Onset of strong absorption, reflectance at 589 nm and band gap of crystals of three elements

The table gives calculated values for 9 crystals of three elements. It shows the onset of strong absorption, reflectance at 589 nm and band gap. We used LDA in Elk 10.4.9 for all of them. The structures used here come from an earlier relaxation with HSE06.

```
crystal	structure	onset of absorption above 10 per μm (eV)	reflectance at 589 nm (%)	band gap (eV)
RbCdF3	cubic perovskite	5.00	5.5	2.87
Ba2SnO4	I4/mmm	3.97	14.4	2.73
CaAg2S2	P-3m1	2.51	25.3	0.61
Ge3PbTe4	R3m	1.04	62.2	0.50
Ca4H7F	P-43m	3.49	12.9	0.77
CaHF	half-Heusler	4.73	8.2	4.34
MgSiO3	R-3	7.08	8.3	6.19
NaCdF3	cubic perovskite	4.50	4.5	2.35
Ca4H3F5	P-43m	4.91	7.3	4.49
```

The onset of strong absorption and the band gap tend to rise together. A crystal with a higher onset of strong absorption usually has a larger band gap too. RbCdF3 and CaHF go against this trend. The onset of strong absorption of RbCdF3 is higher (5.00 eV against 4.73 eV). But its band gap is smaller (2.87 eV against 4.34 eV). MgSiO3 has the highest onset of strong absorption in the table, at 7.08 eV. Ge3PbTe4 has the lowest onset of strong absorption, at 1.04 eV.